The table below lists the electron affinity and ionisation energy of 6 films that contain indium, all calculated with PBE in SIESTA. The crystal structures were relaxed beforehand with PBEsol, a different method from the one used for these values.

| crystal | crystal structure | film | electron affinity (eV) | ionisation energy (eV) |
|---|---|---|---|---|
| AlIn4As3P2(100) | C2 | 14.0 Å | 3.3 | 4.268 |
| GaIn2Sb3(11-20) | P3m1 | 6.8 Å | 4.3 | 4.466 |
| In2SbAs(11-20) | R3m | 6.7 Å | 4.3 | 4.615 |
| Ga3In2As5(100) | I-4m2 | 6.2 Å | 4.6 | 4.718 |
| GaInS2(100) | Pmn2_1 | 5.7 Å | 4.8 | 5.489 |
| GaInO3(100) | – | 13 Å, In at the surface | 4.8 | 6.628 |

GaInO3(100) has the highest ionisation energy in the table, at 6.628 eV, and AlIn4As3P2(100) has the lowest ionisation energy, at 4.268 eV. The ionisation energy and the electron affinity broadly move together here. Where the ionisation energy is higher, the electron affinity is mostly larger too. For the 3 crystals that contain arsenic, the ionisation energy averages 4.534 eV, compared with 5.528 eV for all the others.